For 12 crystals that contain lithium, band gap and volume per atom were computed at the PBE+D3(BJ) level using VASP and are summarized in the table. The mean atomic masses listed are formula-based values, not calculation results.

\begin{tabular}{lrrrr}
\hline
crystal & structure & band gap (eV) & mean atomic mass (u) & volume per atom (Å³) \\
\hline
LiLaSO & P4/nmm & 3.171 & 48 & 16.951 \\
LiZr3Se6 & P-3m1 & 0.000 & 75 & 22.152 \\
LiAlBr2Cl2 & Cm & 3.300 & 44 & 22.606 \\
LiIn2 & CdI2 type & 0.000 & 79 & 21.932 \\
Li4C2N3F3 & P-62m & 0.000 & 13 & 9.883 \\
LiHO & Cmcm & 3.831 & 8 & 7.350 \\
LiSbBr4 & R-3m & 0.000 & 75 & 26.393 \\
LiIO4 & I4\_1/a & 1.597 & 33 & 12.347 \\
LiH2N & Pccn & 3.270 & 6 & 7.094 \\
Li2TeO3 & C2/c & 3.303 & 32 & 12.937 \\
LiMo3S6 & P-3m1 & 0.000 & 49 & 15.870 \\
LiLaO2 & P4/mmm & 0.966 & 44 & 12.706 \\
\hline
\end{tabular}

Among the listed crystals, volume per atom is largest for LiSbBr4 (26.393 Å³) and smallest for LiH2N (7.094 Å³). In most cases the mean atomic mass is higher where the volume per atom is larger. LiAlBr2Cl2 deviates from this trend: its volume per atom (22.606 Å³) exceeds that of LiMo3S6 (15.870 Å³), yet its mean atomic mass (44 u) is lower than that of LiMo3S6 (49 u).